Below are 15 titanium vacancies in crystals that contain nitrogen. Their maximum shift of a host atom and outward shift of the neighbours come from SevenNet-0 calculations carried out in SevenNet.

| crystal | crystal structure | defect | max. shift of a host atom (Å) | mean outward shift of neighbours (Å) |
|---|---|---|---|---|
| Ti4CN3 | P4/mmm | Ti vacancy (next to 4 C and 2 N), cell of 31 atoms | 0.124 | 0.030 |
| TiN | rock salt | Ti vacancy, cell of 31 atoms | 0.058 | 0.055 |
| Ti3CN2 | Immm | Ti vacancy (site 2 of 2), cell of 29 atoms | 0.103 | 0.058 |
| Ti2Nb2CN3 | Cmmm | Ti vacancy, cell of 31 atoms | 0.118 | 0.061 |
| Ti2CN | R-3m | Ti vacancy, cell of 27 atoms | 0.095 | 0.072 |
| HfTiN2 | Cmmm | Ti vacancy (site 2 of 2), cell of 23 atoms | 0.109 | 0.089 |
| ZrTi3N4 | Pm-3m | Ti vacancy, cell of 31 atoms | 0.102 | 0.090 |
| HfTi2N3 | I4/mmm | Ti vacancy, cell of 29 atoms | 0.118 | 0.094 |
| Zr2HfTi3N6 | Cm | Ti vacancy (site 1 of 3), cell of 35 atoms | 0.138 | 0.105 |
| Ti2N | P4_2/mnm | Ti vacancy, cell of 23 atoms | 0.151 | 0.116 |
| ZrHf2TiN4 | P2/m | Ti vacancy, cell of 31 atoms | 0.133 | 0.116 |
| Zr3Ti4N7 | C2/m | Ti vacancy (site 2 of 2), cell of 41 atoms | 0.150 | 0.128 |
| Ti2BrN2F | – | Ti vacancy (4-fold site), sheet, cell of 23 atoms | 1.118 | 0.141 |
| ZrTiN2 | R-3m | Ti vacancy, cell of 27 atoms | 0.154 | 0.148 |
| ZrTiNO | R3m | Ti vacancy, cell of 27 atoms | 0.207 | 0.171 |

Of all entries, the Ti vacancy in Ti2BrN2F has the largest maximum shift of a host atom (1.118 Å) and the Ti vacancy in TiN has the smallest (0.058 Å). Crystals with a larger maximum shift of a host atom mostly have a larger outward shift of the neighbours as well. The Ti vacancy in Ti4CN3 and the Ti vacancy in ZrTi3N4 go against this tendency: the Ti vacancy in Ti4CN3 has the larger maximum shift of a host atom (0.124 Å against 0.102 Å), yet its outward shift of the neighbours, 0.030 Å, is smaller than that of the Ti vacancy in ZrTi3N4, 0.090 Å.